Screening of crystals of space group C2: mean nearest-neighbour distance, formation energy and minimum direct gap

Calculations with PBEsol in VASP provided the mean nearest-neighbour distance, formation energy and minimum direct gap of 16 crystals of space group C2, which are presented in the following table. These calculations do not indicate whether each crystal can be produced. Some of the crystals considered exist only on paper.

```
crystal	mean nearest-neighbour distance (Å)	formation energy (eV/atom)	minimum direct gap (eV)
CdPb2Te3	2.988	-0.321	0.99
ZnIn2Te2Se2	2.569	-0.426	0.59
In5As2P3	2.564	-0.198	0.17
In7As2P5	2.558	-0.199	0.28
Sn2Se3S	2.495	-0.276	1.15
AlInHgTe2S2	2.453	-0.458	0.73
Al5As2P3	2.388	-0.516	1.76
Y4N3F3	2.240	-2.543	1.87
Al2In5N7	2.008	-0.417	0.54
Tl3Cu5O4	1.998	-0.453	0.88
Y2TaNbO8	1.959	-3.335	3.84
Lu2TaNbO8	1.953	-3.280	3.76
K4TiCO6	1.891	-2.036	3.73
V2Pb3O8	1.879	-1.959	2.71
NaV2BiO7	1.814	-2.183	2.30
Si3TeO8	1.649	-2.371	3.89
```

The largest mean nearest-neighbour distance in the table belongs to CdPb2Te3, with 2.988 Å. At the other end of the range lies Si3TeO8, with 1.649 Å. Crystals with a larger minimum direct gap tend to have a smaller mean nearest-neighbour distance, although the trend is not without exceptions. CdPb2Te3 and Al2In5N7 go against this tendency. CdPb2Te3 has the larger minimum direct gap of the two (0.99 eV against 0.54 eV). Yet its mean nearest-neighbour distance is larger: 2.988 Å against 2.008 Å. Another departure is seen for Y2TaNbO8 relative to NaV2BiO7, where a larger minimum direct gap of 3.84 eV, against 2.30 eV, is accompanied by a mean nearest-neighbour distance that is larger (1.959 Å as opposed to 1.814 Å for NaV2BiO7).